Crystals of three elements and their calculated density, volume per atom and density of states near the Fermi level

Using VASP at the LDA level, the density, volume per atom and density of states near the Fermi level were computed for 21 crystals of three elements, and the table below reports them.

```
crystal                density (g/cm³)  volume per atom (Å³)  DOS within 0.2 eV of the Fermi level (states/eV per atom)
CsSbP2 (Fd-3m)                     2.9                  45.1                                                        0.9
InCdGe (half-Heusler)              7.0                  23.7                                                        0.6
ZrTiSn2 (Pmn2_1)                   7.6                  20.6                                                        0.4
Mg3Hf3Tl2 (Amm2)                  10.2                  20.6                                                        0.6
YInPt (P-62m)                     10.7                  20.6                                                        0.7
GePb5C4 (R3m)                      9.5                  20.2                                                        0.2
Ga2AsP (R-3m)                      5.9                  17.2                                                        0.5
TiTaGe2 (P4/mmm)                  10.0                  15.6                                                        0.8
Ti2CuAu (P4mm)                    10.1                  14.7                                                        0.5
NbAlRu2 (Heusler)                  9.5                  14.1                                                        0.1
BaPbH4 (P-6m2)                     7.1                  13.6                                                        0.1
TaNbC (P2/m)                      11.7                  13.5                                                        0.3
Al2RhIr (Heusler)                 11.1                  13.1                                                        0.3
Al2CoRu (P2_1)                     7.1                  12.5                                                        0.8
V6AsN2 (P312)                      6.4                  11.8                                                        0.8
Ru6CN2 (P312)                     10.8                  11.0                                                        0.9
HfNb2N3 (P-3m1)                   10.5                  10.8                                                        0.4
ZrNbO4 (P-4m2)                     6.6                  10.4                                                        0.6
ZrMo4N5 (Immm)                     8.9                  10.2                                                        0.5
NaMoO2 (R-3m)                      6.3                   9.9                                                        0.3
Ti2CN (R-3m)                       5.4                   9.4                                                        0.3
```

Among all entries, CsSbP2 shows the largest volume per atom and Ti2CN the smallest volume per atom, with values of 45.1 Å³ and 9.4 Å³ respectively. No clear connection between the volume per atom and the density of states near the Fermi level can be seen in these results. Averaged over the 5 crystals that contain nitrogen, the volume per atom is 10.6 Å³. For the rest of the table the mean is 17.8 Å³. A similar volume per atom, 20.6 Å³ for YInPt and 20.2 Å³ for GePb5C4, does not lead to a similar density of states near the Fermi level here: the values are 0.7 states/eV per atom and 0.2 states/eV per atom. The densities here are likely slightly too high, since LDA usually gives volumes slightly smaller than measured.